Results for films with (100) faces that contain oxygen: ionisation energy and electron affinity

The table below holds the ionisation energy and electron affinity of 11 films with (100) faces that contain oxygen. All values were calculated with revPBE in SIESTA. Structural relaxation had been carried out separately, with PBEsol.

```
crystal,crystal structure,film,ionisation energy (eV),electron affinity (eV)
MgGeO3(100),C2/m,18.5 Å,7.65,4.652
Ga2O3(100),C2/m,17.9 Å,6.86,4.532
InHO2(100),Pmn2_1,4.9 Å,5.81,4.230
BaScIO2(100),Cmcm,9.1 Å,3.73,3.583
TiWO4(100),Imm2,6.0 Å,3.67,3.570
ZrTiO4(100),C2/m,10.1 Å,5.52,3.545
ZrO2(100),–,"10 Å, O at the surface",7.01,3.416
Sr2HfSnO6(100),I4/m,8.5 Å,5.52,2.963
HfSiO4(100),P4/nbm,5.0 Å,7.25,2.647
Mg2CdO3(100),C2/m,13.2 Å,4.42,2.526
HfO2(100),P4_2/nmc,3.6 Å,5.85,1.839
```

The electron affinity does not follow the ionisation energy in any clear way here. No crystal in the table exceeds the ionisation energy of MgGeO3(100) (7.65 eV), and none falls below that of TiWO4(100) (3.67 eV). Although the ionisation energy of InHO2(100) (5.81 eV) is close to that of HfO2(100) (5.85 eV), their electron affinity differs clearly: 4.230 eV against 1.839 eV.